Calculations with UPET at the PET-OMat-S level furnish the density, Young's modulus and bulk modulus of the 15 crystals that contain tellurium collected in the following table.

```
crystal        structure  density (g/cm³)  Young's modulus (GPa)  bulk modulus (GPa)
LiYTe2               R3m            3.874                   11.6                19.0
Al2GaIn5Te8           C2            5.479                   29.7                19.2
In2Te5              I4/m            5.580                   32.6                15.1
Hg6Te5S               Cm            7.370                   33.5                34.5
Cd4HgTe5            Imm2            5.862                   34.2                33.7
Mg2ZnCd4HgTe8       Imm2            5.285                   35.0                35.1
Ge4SnTe4S             Cm            5.622                   42.2                30.0
Zn3HgTe3S           P3m1            5.834                   46.0                42.4
Hg2PdPt3Te6        P-3m1           10.081                   51.9                52.0
MnCuTe2           P4/mmm            7.015                   52.9                55.0
ZnCu2SnTe3S           P1            5.598                   57.0                49.7
SnPb3Te2S2        P4/mmm            7.072                   57.5                47.3
Sc2GeTe4            Cccm            5.394                   68.1                46.1
ZnCo2Te4          spinel            6.950                   72.7                61.9
ZrTe           NiAs type            7.554                  150.9                97.0
```

No crystal in the table exceeds ZrTe in bulk modulus (97.0 GPa), and none falls below In2Te5 (15.1 GPa). Taken as a whole, the table shows the bulk modulus increasing with the Young's modulus, albeit not in every case. The tendency does not hold for Sc2GeTe4 and Hg2PdPt3Te6. Although the Young's modulus of Sc2GeTe4 is higher (68.1 GPa as against 51.9 GPa), its bulk modulus of 46.1 GPa is lower than the 52.0 GPa of Hg2PdPt3Te6. These results do not show that all of the crystals can be made. Some of them have so far been described only on paper.